Calculations with HSE06@PBE in GPAW gave the band gaps of the 10 crystals of space group Cm listed here. The crystal structures had been relaxed beforehand with r2SCAN+D3(BJ). Mean atomic masses were taken from the composition given by each formula and were not part of the calculated results.

```
crystal     mean atomic mass (u)  band gap (eV)
In4Se3S                       91          1.126
Hf2SnSe4S2                    95          1.148
Mo4TeSe7                      89          1.218
Sn3Se5S                       87          1.280
WMo2Se6                       94          1.337
PtSn3Se2S6                    75          1.343
SnSeS                         77          1.428
W2MoSe2S4                     83          1.441
Ga5InSe6                      78          1.527
ZnCdBr2Cl2                    68          4.261
```

The largest band gap was calculated for ZnCdBr2Cl2, at 4.261 eV, and the smallest band gap for In4Se3S, at 1.126 eV. The crystals with the larger band gap generally had the lower mean atomic mass. The tendency did not hold for WMo2Se6 and Mo4TeSe7. With a larger band gap (1.337 eV against 1.218 eV), WMo2Se6 nevertheless had the higher mean atomic mass of the two (94 u against 89 u). W2MoSe2S4 and PtSn3Se2S6 likewise did not follow the tendency: with 1.441 eV against 1.343 eV, W2MoSe2S4 had the larger band gap, while its mean atomic mass was higher, at 83 u against 75 u for PtSn3Se2S6. For WMo2Se6 the band gap came to 1.337 eV and for PtSn3Se2S6 to 1.343 eV, almost the same, yet the mean atomic mass was 94 u for WMo2Se6 and 75 u for PtSn3Se2S6.